# Band gaps for crystals that contain lithium

Calculated values (PBE0, VASP) of the band gaps are tabulated for 12 crystals that contain lithium. Geometries: relaxed earlier with PBE. Unlike the other columns, the mean atomic mass is fixed by the formula.

```
crystal	structure	band gap (eV)	mean atomic mass (u)
Li2SnPb	Heusler	0.000	85
LiCuIBr	R3m	3.601	69
LiCuBrCl	R3m	3.781	46
LiSn2SbO6	R3	3.108	46
LiHfFeO4	I-4m2	4.775	44
LiTaGeO5	Pnma	6.284	43
LiCuBrF	R3m	3.075	42
LiNbO3	R-3	6.132	30
Li2Ga2SiGe3O12	P1	5.663	30
LiAl5S8	F-43m	3.905	28
Li2Sc2SiGe3O12	P1	6.441	27
Li8HfO6	R-3	7.834	22
```

- Of all entries, the band gap is largest for Li8HfO6, at 7.834 eV, and smallest for Li2SnPb, at 0.000 eV.
- Where the mean atomic mass is higher, the band gap is mostly smaller.
- LiTaGeO5 and LiAl5S8 run against this. LiTaGeO5 has the higher mean atomic mass (43 u against 28 u), but its band gap, 6.284 eV, is larger than the 3.905 eV of LiAl5S8.
- A mean band gap of 5.748 eV is found for the 7 crystals that contain oxygen, against 2.872 eV for the rest.

Whether each of these crystals can actually be made is not established by such calculations, and some are known only on paper.